Using r2SCAN in VASP, we computed the band gap and maximum atomic spin moment of 6 crystals that contain nickel. The table summarizes what came out. Keep in mind that the geometries come from an earlier relaxation with PBE+D3(BJ).

```
crystal        band gap (eV)  max. spin moment of an atom (μB)
VNiS4 (P-6m2)          0.000                             0.775
NiIrCl6 (C2)           0.000                             1.439
ZnNiBrN (R3m)          0.358                             1.477
NiRuCl6 (C2)           0.000                             1.482
NiBrCl (R3m)           1.724                             1.530
NiCl2 (R-3m)           2.153                             1.561
```

Sorting by band gap and by maximum atomic spin moment gives broadly similar orders, since crystals with a larger band gap tend to have a larger maximum atomic spin moment. ZnNiBrN and NiRuCl6 go against this tendency. The band gap of ZnNiBrN (0.358 eV) is larger than that of NiRuCl6 (0.000 eV), yet its maximum atomic spin moment (1.477 μB) is smaller than the maximum atomic spin moment of NiRuCl6 (1.482 μB). Of the crystals listed, NiCl2 has the largest maximum atomic spin moment (1.561 μB) and VNiS4 has the smallest maximum atomic spin moment (0.775 μB).